Crystals that contain tantalum: bulk modulus, minimum optical phonon frequency and shear modulus

The table lists bulk modulus, minimum optical phonon frequency and shear modulus for 10 crystals that contain tantalum. All values were calculated with MACE-MPA-0 in MACE 0.3.16.

| crystal | bulk modulus (GPa) | min. optical phonon at Γ (cm⁻¹) | shear modulus (GPa) |
|---|---|---|---|
| Ta6CN5 (Amm2) | 298 | 45 | 93.47 |
| Ta8C5 (R-3m) | 275 | 108 | 104.98 |
| TaNb3AsP3 (Pmm2) | 203 | 79 | 107.32 |
| HfTaAlC (P-6m2) | 161 | 53 | 97.02 |
| HfTa3As2C2 (P3m1) | 227 | 51 | 85.14 |
| TaNb7N8 (P2/m) | 287 | −58 | 77.98 |
| TaNbAg2O6 (P4/m) | 160 | −160 | 78.79 |
| Sr3Hf2TaO9 (P4/mmm) | 167 | −28 | 88.58 |
| LuTaN2 (P6_3/mmc) | 320 | 93 | 199.07 |
| TaNb3As2P2 (Cm) | 197 | 109 | 107.41 |

In most cases, the crystal with the higher shear modulus also has the higher minimum optical phonon frequency. The tendency does not hold for Ta6CN5 and HfTa3As2C2. Here Ta6CN5 has the higher shear modulus, 93.47 GPa against 85.14 GPa, but a lower minimum optical phonon frequency, 45 cm⁻¹ against 51 cm⁻¹. Of all crystals listed, LuTaN2 has the highest shear modulus (199.07 GPa) and TaNb7N8 the lowest (77.98 GPa).

Imaginary phonon frequencies are given as negative numbers in this table. Where one appears, the structure is not stable in this form.